I used SevenNet 0.13.0 with SevenNet-l3i5 to calculate the transverse speed of sound and elastic constant C13 for 10 crystals of four elements. The table gives the values I obtained.

| crystal | transverse speed of sound (km/s) | C13 (GPa) |
|---|---|---|
| BaCaNb2O6 (P4/mmm) | 3.35 | 87.7 |
| Ti3Ta3Al2C4 (P3m1) | 3.23 | 119.2 |
| CrWMoN3 (R32) | 3.52 | 165.3 |
| Hf2TiC2N (P-3m1) | 3.76 | 138.1 |
| SrGa2Ge2O8 (P-3) | 2.71 | 46.9 |
| Li2TaNbSe6 (R-3) | 2.07 | 41.7 |
| CaZrAu2Sn2 (R3m) | 1.51 | 51.8 |
| CdSnSeS (R3m) | 1.77 | 39.1 |
| Li2NbSbO6 (R-3) | 4.21 | 101.7 |
| LaYFe2O6 (P-3m1) | 3.03 | 128.7 |

There is a rough trend in the table. The crystals with a higher transverse speed of sound usually also have a higher elastic constant C13. For BaCaNb2O6 and LaYFe2O6, the relation is reversed. The transverse speed of sound of BaCaNb2O6 is higher (3.35 km/s against 3.03 km/s), but its elastic constant C13 is lower (87.7 GPa against 128.7 GPa). A further exception in my data is Li2TaNbSe6 compared with CaZrAu2Sn2. Although the transverse speed of sound of Li2TaNbSe6 is higher (2.07 km/s, against 1.51 km/s for CaZrAu2Sn2), its elastic constant C13 is lower, at 41.7 GPa compared with 51.8 GPa. The transverse speed of sound ranges from 1.51 km/s for CaZrAu2Sn2 to 4.21 km/s for Li2NbSbO6.